PBE+rVV10L calculations in VASP gave the band gap, density, mean nearest-neighbour distance and effective hole mass listed here for 9 crystals that contain tellurium.

| crystal | structure | band gap (eV) | density (g/cm³) | mean nearest-neighbour distance (Å) | hole mass (mₑ) |
|---|---|---|---|---|---|
| Pb6Te3SeS2 | P31m | 0.98 | 6.3 | 2.95 | 0.52 |
| CaTe | rock salt | 1.46 | 4.3 | 3.18 | 0.32 |
| Ca2TeSe | P4/mmm | 1.65 | 4.1 | 3.08 | 0.34 |
| WMoTe2SeS | P3m1 | 0.56 | 8.1 | 2.57 | 1.13 |
| PbTe | rock salt | 0.75 | 8.0 | 3.26 | 0.11 |
| WMoTe2S2 | P3m1 | 0.52 | 7.8 | 2.53 | 0.97 |
| WMoTe2Se2 | P3m1 | 0.73 | 8.3 | 2.61 | 1.17 |
| SrTe | rock salt | 1.66 | 4.8 | 3.34 | 0.34 |
| Mo2TeSeS2 | P3m1 | 0.44 | 6.2 | 2.49 | 1.14 |

WMoTe2Se2 has the largest effective hole mass in the table, 1.17 mₑ, and PbTe the smallest effective hole mass, 0.11 mₑ. In most cases, a crystal with a larger mean nearest-neighbour distance has a smaller effective hole mass.

Compare WMoTe2Se2 and WMoTe2S2: the mean nearest-neighbour distance of WMoTe2Se2 is larger (2.61 Å against 2.53 Å), but its effective hole mass is larger (1.17 mₑ against 0.97 mₑ). The 4 crystals that contain molybdenum have a mean effective hole mass of 1.10 mₑ, the others one of 0.33 mₑ.